**Elastic constant C11, mean nearest-neighbour distance and elastic constant C12 of elemental crystals**

Here are 10 elemental crystals. The elastic constant C11, mean nearest-neighbour distance and elastic constant C12 in each row come from PET-MAD-S 1.6 calculations run in UPET.

| crystal | C11 (GPa) | mean nearest-neighbour distance (Å) | C12 (GPa) |
|---|---|---|---|
| Li (bcc) | 13.3 | 3.03 | 11 |
| Sr (bcc) | 15.9 | 4.17 | 15 |
| Li (R-3m) | 23.8 | 3.09 | 13 |
| In (fcc) | 35.1 | 3.32 | 40 |
| Sc (fcc) | 58.4 | 3.30 | 39 |
| Bi (Pm-3m) | 119.5 | 3.25 | 10 |
| Ta (bcc) | 166.5 | 2.87 | 121 |
| Mo (bcc) | 309.4 | 2.74 | 106 |
| Ru (fcc) | 381.2 | 2.68 | 192 |
| C (diamond) | 1001.2 | 1.54 | 119 |

Crystals with a higher elastic constant C11 mostly have a smaller mean nearest-neighbour distance. In and Li (bcc) go against this. In has the higher elastic constant C11, 35.1 GPa to 13.3 GPa, while its mean nearest-neighbour distance of 3.32 Å is larger than the 3.03 Å of Li (bcc).